Maximum atomic spin moment and density of states near the Fermi level of point defects in crystals that contain cobalt

Below are 9 point defects in crystals that contain cobalt with their maximum atomic spin moment and density of states near the Fermi level. The values come from calculations with PBEsol, run in GPAW. Before these calculations, the structures were relaxed with r2SCAN.

\begin{tabular}{lrrrr}
\hline
crystal & crystal structure & defect & max. spin moment of an atom (μB) & DOS within 0.4 eV of the Fermi level (states/eV per atom) \\
\hline
FeCo & CsCl type & Bi-doped, cell of 32 atoms & 2.7 & 0.97 \\
TiCo3 & Cu3Au type & Hf-doped, cell of 32 atoms & 0.9 & 1.32 \\
In2CoAu2 & P3m1 & Ga-doped, cell of 30 atoms & 1.2 & 0.79 \\
TaCoW2 & F-43m & W vacancy (next to 4 Co and 4 W), cell of 31 atoms & 1.3 & 0.78 \\
CoSi2 & fluorite & Fe-doped, cell of 48 atoms & 2.0 & 0.39 \\
BeCo & CsCl type & As-doped, cell of 32 atoms & 0.2 & 0.94 \\
TaCo4Ir & F-43m & Co vacancy, cell of 23 atoms & 1.4 & 1.31 \\
Co & hcp & far pair of Sb dopants, cell of 36 atoms & 1.7 & 1.07 \\
FeCo2Ge & Heusler & Ga-doped, cell of 32 atoms & 2.7 & 1.12 \\
\hline
\end{tabular}

The maximum atomic spin moment varies without a clear pattern as the density of states near the Fermi level changes.